Calculated values of Poisson's ratio and density across crystals of three elements

We report the Poisson's ratio and density of 9 crystals of three elements. Every value results from a calculation with SevenNet-0 in SevenNet.

| crystal | structure | Poisson's ratio | density (g/cm³) |
|---|---|---|---|
| InFeO3 | cubic perovskite | 0.36 | 6.4 |
| Ba3SiS | Pm-3m | 0.26 | 3.9 |
| NbAlCo2 | P4/mmm | 0.40 | 7.5 |
| HfSiC2 | P6_3mc | 0.34 | 7.5 |
| SiGeO4 | I-4 | 0.13 | 2.8 |
| TiWC2 | P4/mmm | 0.38 | 10.3 |
| Ge3Sn3N8 | Cc | 0.31 | 5.4 |
| ScAlO3 | Imma | 0.32 | 4.1 |
| ZrGe2O6 | P-31m | 0.29 | 5.7 |

The highest Poisson's ratio belongs to NbAlCo2 (0.40) and the lowest Poisson's ratio to SiGeO4 (0.13). A higher density mostly goes with a higher Poisson's ratio in this set. Compared with ScAlO3, ZrGe2O6 has a higher density (5.7 g/cm³ against 4.1 g/cm³), yet a lower Poisson's ratio (0.29 against 0.32), contrary to the trend. For the 3 entries that contain germanium, the average Poisson's ratio comes to 0.24, while the remaining entries average 0.34.